## Calculated minimum direct gaps of crystals of space group I-42d

Listed are 15 crystals of space group I-42d with their minimum direct gaps, as calculated with LAK in VASP. The crystal structures were relaxed beforehand with r2SCAN. Mean atomic mass is fixed by the formula and needs no calculation.

```
crystal  mean atomic mass (u)  minimum direct gap (eV)
Ge2SiN4                    33                      3.7
ZnBeS2                     35                      4.0
Si2GeC                     35                      1.1
ZnSiP2                     39                      1.9
InAlN2                     42                      2.2
BeSiAs2                    47                      1.7
ZnGeP2                     50                      2.0
CdSiP2                     51                      1.9
GaInN2                     53                      1.1
CdZnS2                     60                      2.4
ZnSnP2                     62                      1.8
InCuSe2                    84                      0.4
InAgSe2                    95                      0.7
GaAgTe2                   108                      0.9
InCuTe2                   108                      0.6
```

In most cases the mean atomic mass is lower where the minimum direct gap is larger. The tendency does not hold for CdZnS2 and Si2GeC: the minimum direct gap of CdZnS2 is larger (2.4 eV against 1.1 eV), while its mean atomic mass is higher (60 u against 35 u). Down the group the minimum direct gap neither rises nor falls steadily: ZnSiP2 1.9 eV, ZnGeP2 2.0 eV, ZnSnP2 1.8 eV.